For this table we calculated the mean nearest-neighbour distance and formation energy of 13 crystals that contain molybdenum, using SevenNet-l3i5 as implemented in SevenNet.

```
crystal             mean nearest-neighbour distance (Å)  formation energy (eV/atom)
CoMo3 (Immm)                                       2.65                        0.12
TiMo3 (Cmmm)                                       2.72                       −0.08
TiTaWMo (Cmm2)                                     2.66                       −0.10
Ni2RuMo3Si3 (P3m1)                                 2.39                       −0.14
Al5CuWMo (P4/mmm)                                  2.68                       −0.19
TiNbCo8Mo2 (P3m1)                                  2.46                       −0.20
AlCo2Mo (P4/mmm)                                   2.53                       −0.23
TiMo2C3 (P-6m2)                                    2.17                       −0.24
Ti3MoSi8 (C222)                                    2.54                       −0.57
HfNbCo4Mo2Si4 (Pm)                                 2.39                       −0.70
TiMoN (C2)                                         2.07                       −0.89
Hf3CrMo2N6 (P3m1)                                  2.19                       −0.90
HfTi3MoN5 (R3m)                                    2.14                       −1.42
```

On the whole, formation energy and mean nearest-neighbour distance rise together here: a higher formation energy usually comes with a larger mean nearest-neighbour distance. An example that goes the other way: the formation energy of Ni2RuMo3Si3 (−0.14 eV/atom) is higher than that of Ti3MoSi8 (−0.57 eV/atom), and still Ni2RuMo3Si3 has a smaller mean nearest-neighbour distance, 2.39 Å compared with 2.54 Å. Grouping the rows helps here: the crystals that contain nitrogen, 3 in all, have a mean formation energy of −1.07 eV/atom, and the others have a mean of −0.23 eV/atom.